Tabulated are calculated mean nearest-neighbour distance, density and band gap (rev-vdW-DF2, VASP) for 11 crystals that contain bromine.

| crystal | structure | mean nearest-neighbour distance (Å) | density (g/cm³) | band gap (eV) |
|---|---|---|---|---|
| PbBr2 | R-3m | 3.058 | 5.7 | 2.45 |
| ZrBr4 | P2/c | 2.557 | 4.2 | 2.68 |
| GeBr4 | P-43m | 2.307 | 3.7 | 1.89 |
| BrN2O | R-3m | 1.969 | 3.6 | 0.00 |
| SrBr2 | rutile | 3.034 | 3.5 | 4.26 |
| AlInBr4 | C2/m | 2.633 | 4.3 | 2.06 |
| WMoBr4O4 | Pm | 2.056 | 4.4 | 0.92 |
| CrBr2 | P-1 | 2.520 | 4.5 | 0.36 |
| PtBrCl | Cc | 2.375 | 6.8 | 0.67 |
| TiIrBr6 | C2/c | 2.508 | 5.6 | 0.00 |
| SiGe3P4Br4 | C2 | 2.268 | 3.4 | 0.35 |

Where the band gap is larger, the mean nearest-neighbour distance is usually larger too. Counter to this, the mean nearest-neighbour distance of WMoBr4O4 (2.056 Å) is smaller than that of TiIrBr6 (2.508 Å), although WMoBr4O4 has the larger band gap (0.92 eV against 0.00 eV).